Young's modulus, elastic constant C33 and elastic constant C12 in a set of crystals of space group P4/mmm

The following table covers 18 crystals of space group P4/mmm. Their Young's modulus, elastic constant C33 and elastic constant C12 are not measured values but results of EAM calculations that I carried out with LAMMPS.

```
crystal,Young's modulus (GPa),C33 (GPa),C12 (GPa)
ZrAg5,70.87,119.49,67.0
CoCu2Ag,103.10,160.06,65.0
Zr2CuPt,104.07,166.82,112.6
Fe5Co2Pd3,130.84,171.35,119.1
AlFe2Co3,165.38,176.67,141.8
FeNi2Pd,140.13,178.77,132.2
Fe6CoPt5,119.63,179.69,175.7
Fe3Co2Ni,158.24,191.68,153.5
FeNiPd2,137.71,193.38,141.7
FePt2Mo,134.88,209.20,127.6
FeNi6Pt,188.93,218.57,158.5
Co2Ni9Pt,201.88,240.63,162.2
FePd6Pt,164.09,242.46,178.1
Ni9PdPt2,184.09,246.12,172.1
TiTa4Mo5,227.76,301.88,163.8
FePdPt2,202.52,330.97,226.3
TiMo3,268.90,332.13,153.6
TiTaMo6,275.27,370.35,160.7
```

The Young's modulus is highest for TiTaMo6 and lowest for ZrAg5, with values of 275.27 GPa and 70.87 GPa. As a tendency, the elastic constant C33 and the Young's modulus rise together: the crystals whose elastic constant C33 is higher are mostly those whose Young's modulus is higher. Compared with AlFe2Co3, FePt2Mo has a higher elastic constant C33, 209.20 GPa against 176.67 GPa. Its Young's modulus, however, is lower: 134.88 GPa for FePt2Mo and 165.38 GPa for AlFe2Co3. The mean Young's modulus is 257.31 GPa for the 3 crystals that contain titanium and 147.09 GPa for the others.